### Crystals of space group P3m1 compared by longitudinal speed of sound, density and transverse speed of sound

This table collects 17 crystals of space group P3m1 together with their longitudinal speed of sound, density and transverse speed of sound. The values come from calculations with PET-OMAD-S, run in UPET.

```
crystal,longitudinal speed of sound (km/s),density (g/cm³),transverse speed of sound (km/s)
In4SbAs3,3.735,5.61,2.0
Ga2InAs2N,4.229,5.69,2.0
Zn2CdSe3,3.982,5.48,2.0
GaIn4As3N8,5.040,6.22,2.0
Zn4Te3Se,3.825,5.64,2.1
AlGaInAs3,4.538,4.91,2.5
WGeC2,5.576,9.38,2.7
Zn3Be3Se5S,5.073,4.71,2.8
TaNb2MoC2,5.696,10.09,2.8
Al3SbAs2,5.154,3.92,2.9
AlB2SbAs2,5.730,4.90,3.3
ZrSiC2,7.126,4.51,3.4
Al3Ga2BP6,6.900,3.06,3.8
ZrTi2W3N6,7.122,11.25,4.2
ZrW2MoN4,7.053,12.22,4.2
Nb3VSiC3,7.535,6.96,4.3
HfTi2CN2,7.466,8.48,4.4
```

The density runs from 3.06 g/cm³ for Al3Ga2BP6 up to 12.22 g/cm³ for ZrW2MoN4. In this table, the density and the longitudinal speed of sound are not related in any clear way. On average, the density is 10.95 g/cm³ for the 3 crystals that contain tungsten and 5.73 g/cm³ for the remaining ones.